This table contains 9 crystals of four elements with their density, mean nearest-neighbour distance and formation energy, calculated with SevenNet-0 in SevenNet. The column for mean atomic mass is computed from the formula alone.

```
crystal            density (g/cm³)  mean atomic mass (u)  mean nearest-neighbour distance (Å)  formation energy (eV/atom)
Ba2ScNbO6 (Fm-3m)            5.836                  50.9                                2.224                       -3.12
ZrHf2GeO8 (Cm)               6.371                  54.1                                1.941                       -2.99
LiScN2O7 (C2)                2.852                  17.4                                1.477                       -1.02
Ta3Nb2CrN6 (P3)             10.511                  72.1                                2.085                       -0.78
Pt2Ru2Si3Ge (Pm)            10.486                  93.6                                2.455                       -0.62
CoNi4Pt3Si8 (Cm)             8.561                  69.0                                2.341                       -0.59
ZnPt3SO5 (Pm)                9.848                  76.3                                2.045                       -0.54
Zn3Cd3SeS5 (Pmm2)            5.539                  64.4                                2.602                       -0.48
Zr2V2WMo (C2/m)              8.845                  94.0                                2.792                       -0.14
```

- Among the crystals listed, formation energy is highest for Zr2V2WMo and lowest for Ba2ScNbO6, with -0.14 eV/atom and -3.12 eV/atom respectively.
- In most cases, the higher the formation energy, the higher the mean atomic mass.
- One exception: formation energy is -0.48 eV/atom for Zn3Cd3SeS5 and -0.62 eV/atom for Pt2Ru2Si3Ge, while mean atomic mass is 64.4 u for Zn3Cd3SeS5 and 93.6 u for Pt2Ru2Si3Ge, so the mean atomic mass of Zn3Cd3SeS5 is lower despite its higher formation energy.
- Mean formation energy: -1.92 eV/atom for the 4 crystals that contain oxygen, -0.52 eV/atom for the rest.